**Zinc-doped crystals that contain nitrogen: maximum gap near the Fermi level and distance to the site's neighbours**

The following data cover 11 zinc-doped crystals that contain nitrogen. Their maximum gap near the Fermi level and distance to the site's neighbours were calculated with PBEsol, using VASP 6.6.1.

| crystal | crystal structure | defect | max. gap near the Fermi level (eV) | mean distance to neighbours (Å) |
|---|---|---|---|---|
| BN | zinc blende | Zn-doped, cell of 54 atoms | 3.8 | 1.81 |
| Al3B5N8 | Cm | Zn-doped, cell of 32 atoms | 2.7 | 1.90 |
| ScAl3In2N6 | P3m1 | Zn-doped, cell of 36 atoms | 0.8 | 1.98 |
| Al5GaN6 | P3m1 | Zn-doped, cell of 48 atoms | 3.2 | 1.99 |
| GaN | Cmc2_1 | Zn-doped, −1.2% biaxial strain in the (11-20) plane, cell of 32 atoms | 1.9 | 1.99 |
| GaAlN2 | P-4m2 | Zn-doped, cell of 32 atoms | 2.5 | 2.00 |
| Al2Ga3InN6 | P-4m2 | Zn-doped, cell of 48 atoms | 1.5 | 2.02 |
| AlGaInN3 | P3m1 | Zn-doped, cell of 24 atoms | 1.0 | 2.04 |
| Al3Ga2InN6 | P3m1 | Zn-doped, cell of 36 atoms | 1.3 | 2.04 |
| Ga2InN3 | P3m1 | Zn-doped, cell of 36 atoms | 0.4 | 2.05 |
| Al3Ga2P4N | Cm | Zn-doped, cell of 30 atoms | 0.8 | 2.31 |

On the whole, a larger distance to the site's neighbours goes with a smaller maximum gap near the Fermi level. The tendency does not hold for Zn-doped Al2Ga3InN6 and Zn-doped ScAl3In2N6. Here the crystal with the larger distance to the site's neighbours, Zn-doped Al2Ga3InN6 (2.02 Å against 1.98 Å), has the larger maximum gap near the Fermi level (1.5 eV against 0.8 eV). The maximum gap near the Fermi level ranges from 0.4 eV for Zn-doped Ga2InN3 to 3.8 eV for Zn-doped BN.